## Isotopically pure lattice thermal conductivity at 300 K and transverse speed of sound for a set of crystals of two elements

We calculated the isotopically pure lattice thermal conductivity at 300 K and transverse speed of sound of 7 crystals of two elements with PET-MAD-S 1.6, using UPET. The results are given in the table.

| crystal | structure | lattice thermal conductivity at 300 K, single isotopes (W/(m K)) | transverse speed of sound (km/s) |
|---|---|---|---|
| Cu2O | Pn-3m | 4.47 | 1.23 |
| ZnTe | wurtzite | 25.85 | 2.07 |
| SrCl2 | fluorite | 2.66 | 2.20 |
| MgSe | wurtzite | 25.53 | 2.30 |
| ZnSe | zinc blende | 23.32 | 2.39 |
| RuAs2 | Pnnm | 35.48 | 3.76 |
| BN | wurtzite | 1191.31 | 10.37 |

- Of all entries, BN has the highest transverse speed of sound (10.37 km/s). Cu2O has the lowest (1.23 km/s).
- Where the transverse speed of sound is higher, the isotopically pure lattice thermal conductivity at 300 K is usually higher too.
- The tendency does not hold for ZnSe and ZnTe. Although the transverse speed of sound of ZnSe is higher (2.39 km/s against 2.07 km/s), its isotopically pure lattice thermal conductivity at 300 K is lower (23.32 W/(m K) against 25.85 W/(m K)).